### Effective hole mass and band gap for crystals of three elements

For 11 crystals of three elements, the effective hole mass and band gap were calculated with optB88-vdW in CP2K. The values are given below. The calculations used structures previously relaxed with r2SCAN.

```
crystal   structure  hole mass (mₑ)  band gap (eV)
Sc2GeS4       I-4m2           0.312            0.6
Ga3In2P5        R3m           0.188            0.7
Ga2InP3        P3m1           0.179            0.8
Na2PdC2       P-3m1           0.784            0.8
ZrSiC2       P6_3mc           0.659            0.9
TiSiC2       P6_3mc           1.679            1.1
CaCu2O2    I4_1/amd           0.551            1.5
Si7SnC8          Cm           0.717            1.8
HfSn3O8        Cmmm           1.672            2.0
K3Sb2Cl9       P321           0.865            2.4
TiSi3O8        P3m1           1.451            4.2
```

- A larger band gap tends to go with a larger effective hole mass, though not in every case.
- Against the tendency, the effective hole mass of CaCu2O2 is smaller than that of Na2PdC2 (0.551 mₑ against 0.784 mₑ), although CaCu2O2 has the larger band gap (1.5 eV against 0.8 eV).
- An exception is also observed between K3Sb2Cl9 and TiSiC2. With band gap values of 2.4 eV and 1.1 eV, the larger band gap belongs to K3Sb2Cl9. However, the effective hole mass of K3Sb2Cl9 (0.865 mₑ) is smaller than that of TiSiC2 (1.679 mₑ).
- Of all entries, the band gap is largest for TiSi3O8, at 4.2 eV, and smallest for Sc2GeS4, at 0.6 eV.
- The 3 crystals that contain oxygen have a mean band gap of 2.6 eV, the others one of 1.1 eV.